### Films with (0001) faces and their calculated net spin moment per atom and density of states near the Fermi level

For each of 9 films with (0001) faces, the workflow calculated the net spin moment per atom and density of states near the Fermi level with LDA, using VASP. The results are collected in the following table. Structural relaxation was carried out earlier with PBEsol, and the relaxed structures served as input for these calculations.

```
crystal	crystal structure	film	net moment per atom (μB)	DOS within 0.2 eV of the Fermi level (states/eV per atom)
VSi2(0001)	P6_422	12.6 Å	0.1	0.8
VGe2(0001)	P6_222	10.9 Å	0.2	0.9
Ni(0001)	hcp	22.1 Å	0.6	2.0
CoRu(0001)	–	9 Å, Co at the surface	0.7	1.4
Co3Si(0001)	P6_3/mmc	7.9 Å	0.8	1.5
Fe2O3(0001)	R-3c	6.6 Å	0.9	1.0
CrSn2(0001)	P6_422	7.4 Å	1.0	0.8
Fe3Ge(0001)	P6_3/mmc	6.2 Å	1.5	1.1
Fe3Sn(0001)	P6_3/mmc	8.5 Å	1.6	0.8
```

- The values for net spin moment per atom and density of states near the Fermi level appear unrelated in this table.
- Looking at the net spin moment per atom column, Fe3Sn(0001) stands at the top with 1.6 μB, whereas VSi2(0001), at 0.1 μB, has the smallest net spin moment per atom of the table.
- Averaged over the 3 crystals that contain iron, the net spin moment per atom is 1.3 μB. For the rest of the table the mean is 0.6 μB.